Results for crystals of three elements: bulk moduli

We calculated the bulk moduli of 6 crystals of three elements. The calculations used PBEsol and were run in the unnamed plane-wave code. The mean atomic mass is not a result of the calculations. It follows from the formula.

| crystal | structure | mean atomic mass (u) | bulk modulus (GPa) |
|---|---|---|---|
| ScRu3C | Pm-3m | 72 | 260 |
| V2GeC | P6_3/mmc | 47 | 199 |
| PdTeSe | P3m1 | 104 | 74 |
| GeSb2Te4 | R-3m | 118 | 55 |
| In3SbTe2 | Immm | 120 | 52 |
| ZrSiTe | P4/nmm | 82 | 52 |

Crystals with a higher mean atomic mass mostly have a lower bulk modulus. GeSb2Te4 and ZrSiTe break the tendency. With 118 u, GeSb2Te4 has a higher mean atomic mass than ZrSiTe, which has 82 u. Yet the bulk modulus of GeSb2Te4, 55 GPa, is higher than that of ZrSiTe, 52 GPa.